Crystals of space group C2/m with their computed mean nearest-neighbour distance, bulk modulus and transverse speed of sound

For 9 crystals of space group C2/m, the table gives the mean nearest-neighbour distance, bulk modulus and transverse speed of sound. These are calculated values, obtained with SevenNet-l3i5+D3(BJ) in SevenNet.

\begin{tabular}{lrrr}
\hline
crystal & mean nearest-neighbour distance (Å) & bulk modulus (GPa) & transverse speed of sound (km/s) \\
\hline
LaTaPb2O6 & 2.1413 & 108 & 2.0 \\
YSc2In2N5 & 2.2699 & 181 & 3.9 \\
MgHfTiO5 & 1.9470 & 156 & 3.4 \\
LaAlCu2O4 & 1.9034 & 118 & 2.7 \\
Cr2CuAgO4 & 1.9552 & 139 & 2.4 \\
Y6TaNbO14 & 2.1037 & 166 & 3.8 \\
ScGaCu2O4 & 1.8921 & 147 & 2.9 \\
Al4GeO8 & 1.8042 & 173 & 4.9 \\
Hg3Sb2S2Cl8 & 2.5207 & 26 & 1.4 \\
\hline
\end{tabular}

Of all entries, YSc2In2N5 has the highest bulk modulus (181 GPa) and Hg3Sb2S2Cl8 has the lowest bulk modulus (26 GPa). As a rough rule in this set, the higher the bulk modulus, the higher the transverse speed of sound, with some pairs breaking the pattern. YSc2In2N5 runs against this trend. Its bulk modulus is higher than that of Al4GeO8 (181 GPa against 173 GPa), yet its transverse speed of sound is lower (3.9 km/s against 4.9 km/s).